**Minimum direct gap, ionisation energy and electron affinity of films with (11-20) faces**

The table below lists the minimum direct gap, ionisation energy and electron affinity of 7 films with (11-20) faces, which I calculated with r2SCAN+D4 in the unnamed plane-wave code. I used structures that had been relaxed beforehand with PBE.

| crystal | crystal structure | film | minimum direct gap (eV) | ionisation energy (eV) | electron affinity (eV) |
|---|---|---|---|---|---|
| CdHgTeS(11-20) | P3m1 | 6.7 Å | 1.59 | 5.8 | 4.23 |
| MgHgTeSe(11-20) | R3m | 9.0 Å | 1.75 | 5.8 | 4.00 |
| Al2PN(11-20) | P3m1 | 5.2 Å | 2.04 | 5.6 | 3.75 |
| Ga5As2P3(11-20) | R3m | 5.9 Å | 0.87 | 5.5 | 4.82 |
| GaInAs2(11-20) | P3m1 | 10.5 Å | 1.13 | 5.2 | 4.10 |
| Mg3ZnO4(11-20) | R-3m | 7.6 Å | 1.80 | 4.8 | 3.03 |
| InCuO2(11-20) | P6_3/mmc | 8.4 Å | 0.40 | 4.6 | 4.23 |

Crystals with a larger electron affinity mostly had a smaller minimum direct gap. One exception was CdHgTeS(11-20): its electron affinity was larger than that of GaInAs2(11-20) (4.23 eV against 4.10 eV), yet its minimum direct gap was larger (1.59 eV against 1.13 eV). Of all the crystals in the table, Al2PN(11-20) came out with the largest minimum direct gap, 2.04 eV, while InCuO2(11-20) came out with the smallest minimum direct gap, 0.40 eV.